We calculated the band gap, volume per atom and effective hole mass of 15 crystals of three elements with PBE+U in VASP, and the table summarizes the results. The mean atomic mass is included for reference. It is fixed by the formula, not computed.

| crystal | mean atomic mass (u) | band gap (eV) | volume per atom (Å³) | hole mass (mₑ) |
|---|---|---|---|---|
| TaFeSb (half-Heusler) | 120 | 0.88 | 17.3 | 0.938 |
| ZnPbS2 (P3m1) | 84 | 0.97 | 26.4 | 0.618 |
| Ag4SO (P-43m) | 80 | 0.73 | 22.2 | 0.534 |
| K2AgSb (Cmcm) | 77 | 1.18 | 35.3 | 1.321 |
| K2CuSb (Cmcm) | 66 | 1.19 | 33.7 | 1.392 |
| Hf3SnO8 (Pm-3m) | 65 | 0.50 | 11.0 | 0.936 |
| Hf3TiO8 (Pm-3m) | 59 | 2.21 | 10.6 | 0.732 |
| K2LiSb (Cmcm) | 52 | 0.80 | 36.3 | 1.515 |
| Cu4SO (P-43m) | 50 | 1.44 | 16.4 | 0.621 |
| NiSbO3 (R3) | 46 | 1.70 | 12.0 | 2.008 |
| FeSbO3 (R3c) | 45 | 2.16 | 13.4 | 1.727 |
| BeCdF4 (Cmmm) | 33 | 3.67 | 11.7 | 1.587 |
| MgZnO2 (P-6m2) | 30 | 1.80 | 11.2 | 1.085 |
| TiSiO4 (Pmn2_1) | 23 | 1.90 | 9.5 | 1.722 |
| Li6ZnS4 (P6_3mc) | 21 | 3.22 | 16.1 | 0.728 |

Looking at the band gap column, the largest value is 3.67 eV for BeCdF4 and the smallest is 0.50 eV for Hf3SnO8. Crystals with a higher mean atomic mass mostly have a smaller band gap, though this is a tendency and not a strict rule.

The trend does not hold for ZnPbS2 and Hf3SnO8. The mean atomic mass is 84 u for ZnPbS2 and 65 u for Hf3SnO8, while the band gap is 0.97 eV and 0.50 eV respectively, so the band gap of ZnPbS2 is larger. K2AgSb is a further exception. Its mean atomic mass is higher than that of K2LiSb (77 u against 52 u), yet its band gap is larger than that of K2LiSb (1.18 eV against 0.80 eV).